For 9 crystals with the rock-salt structure, the table gives densities of states near the Fermi level as calculated with PBE in VASP. All structures come from an earlier relaxation with PBEsol, a different method. The mean atomic mass needs no calculation of the crystal, since the formula fixes it.

```
crystal	mean atomic mass (u)	DOS within 0.2 eV of the Fermi level (states/eV per atom)
ScN	29.48	0.025
ScP	37.97	0.129
ScAs	59.94	0.136
YSb	105.33	0.146
TiC	29.94	0.148
ZrC	51.62	0.151
ScSb	83.36	0.183
ScBi	126.97	0.195
InTe	121.21	0.456
```

At the top of the range, InTe reaches a density of states near the Fermi level of 0.456 states/eV per atom. At the bottom stands ScN with 0.025 states/eV per atom. In most cases, the mean atomic mass is higher where the density of states near the Fermi level is higher.

TiC runs against this: its density of states near the Fermi level is higher than that of ScAs (0.148 states/eV per atom against 0.136 states/eV per atom), yet its mean atomic mass, 29.94 u, is lower than the 59.94 u of ScAs. Replacing one element by the next heavier member of its group, as in ScN 0.025 states/eV per atom, ScP 0.129 states/eV per atom, ScAs 0.136 states/eV per atom, ScSb 0.183 states/eV per atom, ScBi 0.195 states/eV per atom, raises the density of states near the Fermi level at every step.